### Computed ionisation energy and minimum direct gap across films with (010) faces

For 9 films with (010) faces, the ionisation energy and minimum direct gap were calculated with HSE06 using VASP, and the table gives the results. The geometries used here were relaxed with PBEsol in an earlier step.

| crystal | crystal structure | film | ionisation energy (eV) | minimum direct gap (eV) |
|---|---|---|---|---|
| LaYSc2O6(010) | Cm | 5.2 Å | 5.2 | 4.014 |
| Ge3SnTe4(010) | Cm | 6.3 Å | 4.8 | 0.885 |
| InTe(010) | C2/m | 8.9 Å | 5.3 | 1.202 |
| PtI2(010) | P2_1/c | 17.0 Å | 6.1 | 1.209 |
| CaAgSb(010) | Pnma | 9.1 Å | 3.9 | 0.869 |
| AgBiO2(010) | C2/m | 7.1 Å | 5.6 | 2.815 |
| Ge2SnTe2Se(010) | Cm | 8.3 Å | 4.7 | 0.707 |
| TiO2(010) | Pbca | 13.8 Å | 8.8 | 3.793 |
| Mg2SeS(010) | Pmmn | 5.3 Å | 5.9 | 3.469 |

In most pairs, the crystal with the larger minimum direct gap also has the higher ionisation energy. The tendency fails for LaYSc2O6(010) and PtI2(010). Although LaYSc2O6(010) has the larger minimum direct gap, 4.014 eV against 1.209 eV, its ionisation energy of 5.2 eV is lower than the 6.1 eV of PtI2(010).